The table lists the distance to the site's neighbours, maximum atomic spin moment, gap between filled and empty levels and change in volume per atom of 11 point defects in crystals that contain zinc, as calculated with HSE06 in the unnamed code.

| crystal | crystal structure | defect | mean distance to neighbours (Å) | max. spin moment of an atom (μB) | gap between filled and empty levels (eV) | change in volume (%) |
|---|---|---|---|---|---|---|
| ZnTe | zinc blende | P-doped, cell of 32 atoms | 2.782 | 0.4 | 0.0 | 1.12 |
| ZnCdSi2P4 | I-4 | Au-doped, cell of 40 atoms | 2.433 | 0.2 | 0.3 | -0.77 |
| ZnAg2SiTe4 | I-4 | Bi-doped, cell of 40 atoms | 2.931 | 0.1 | 0.6 | 2.36 |
| Cu2ZnSnSe4 | I-4 | W-doped, cell of 40 atoms | 2.436 | 1.3 | 0.8 | -0.78 |
| Zn4CdTe4Se | Imm2 | Sb-doped, cell of 50 atoms | 2.972 | 0.3 | 1.0 | 0.94 |
| ZrZnN2 | P3m1 | Si-doped, cell of 36 atoms | 2.514 | 0.3 | 1.0 | 2.90 |
| ZnSnP2 | I-42d | Mo-doped, cell of 40 atoms | 2.376 | 1.4 | 1.4 | -0.87 |
| Cu2ZnSnS4 | I-4 | Fe-doped, cell of 32 atoms | 2.361 | 3.5 | 1.4 | 0.14 |
| ZnS | zinc blende | 3.7% Rh | 2.390 | 1.9 | 2.0 | 0.28 |
| ZnWO4 | P2/c | Ti-doped, cell of 24 atoms | 1.955 | 0.8 | 2.3 | 0.75 |
| InGaZnO4 | R3m | Fe-doped, cell of 49 atoms | 1.958 | 4.1 | 2.8 | 0.26 |

The largest gap between filled and empty levels in the table is found for Fe-doped InGaZnO4 (2.8 eV), the smallest for P-doped ZnTe (0.0 eV). The distance to the site's neighbours is mostly smaller where the gap between filled and empty levels is larger.

This tendency is not followed by Sb-doped Zn4CdTe4Se and Au-doped ZnCdSi2P4. Although Sb-doped Zn4CdTe4Se has the larger gap between filled and empty levels (1.0 eV against 0.3 eV), its distance to the site's neighbours is larger (2.972 Å against 2.433 Å). A mean gap between filled and empty levels of 0.5 eV is found for the 3 crystals that contain tellurium, compared with 1.5 eV for the remainder.